Crystals that contain phosphorus: bulk modulus, transverse speed of sound and maximum zone-centre phonon frequency without LO shift

Listed below are 8 crystals that contain phosphorus together with their bulk modulus, transverse speed of sound and maximum zone-centre phonon frequency without LO shift, each obtained from an r2SCAN+D3(BJ) calculation in GPAW 26.7.0.

| crystal | structure | bulk modulus (GPa) | transverse speed of sound (km/s) | max. phonon at Γ, no LO shift (cm⁻¹) |
|---|---|---|---|---|
| GaBP2 | P-4m2 | 123.14 | 4.85 | 687.09 |
| AlGaInP3 | P3m1 | 84.18 | 3.45 | 447.77 |
| Al3BAs2P2 | P3m1 | 93.41 | 4.04 | 683.31 |
| InP | zinc blende | 71.01 | 2.70 | 301.42 |
| AlGaSbP | Pmm2 | 71.79 | 3.13 | 407.42 |
| LiPSe2 | C2/m | 24.44 | 2.07 | 403.50 |
| InP | wurtzite | 71.38 | 2.68 | 340.00 |
| GaP | wurtzite | 93.17 | 3.68 | 386.05 |

In terms of bulk modulus, GaBP2 (123.14 GPa) and LiPSe2 (24.44 GPa) mark the two ends of the range. The transverse speed of sound and the bulk modulus broadly rise together: entries whose transverse speed of sound is higher mostly have a bulk modulus that is higher too.

InP (zinc blende) and InP (wurtzite) illustrate an exception: the transverse speed of sound of InP (zinc blende) (2.70 km/s) is higher than that of InP (wurtzite) (2.68 km/s), but the bulk modulus of InP (zinc blende) (71.01 GPa) is lower than that of InP (wurtzite) (71.38 GPa). Averaged over the 4 crystals that contain gallium, the bulk modulus is 93.07 GPa. For the remaining crystals the average is 65.06 GPa.